The table lists the shear modulus, elastic constant C44 and elastic constant C11 of 7 crystals of four elements. All values come from calculations with MACE-MPA-0 in MACE.

| crystal | structure | shear modulus (GPa) | C44 (GPa) | C11 (GPa) |
|---|---|---|---|---|
| Cs4TiSnI12 | R-3m | 3.2 | 2.80 | 13 |
| LiAlPtSn | F-43m | 9.0 | 15.76 | 93 |
| NaLaNb2O6 | P4/mmm | 55.6 | 29.36 | 342 |
| Al2GaB3P6 | P3m1 | 41.5 | 37.72 | 128 |
| GaB2As2P | P3m1 | 50.1 | 42.20 | 167 |
| Sr3HfSnO7 | I4mm | 74.3 | 64.19 | 255 |
| Zn2Al3GaO8 | R-3m | 90.4 | 76.59 | 326 |

Of all entries, Zn2Al3GaO8 has the highest shear modulus (90.4 GPa) and Cs4TiSnI12 the lowest shear modulus (3.2 GPa). The shear modulus and the elastic constant C44 mostly rise together: a higher shear modulus usually comes with a higher elastic constant C44. Compared with Al2GaB3P6, NaLaNb2O6 has a higher shear modulus (55.6 GPa against 41.5 GPa) and still an elastic constant C44 that is lower (29.36 GPa against 37.72 GPa). A mean shear modulus of 73.4 GPa holds for the 3 crystals that contain oxygen, against 25.9 GPa for the rest.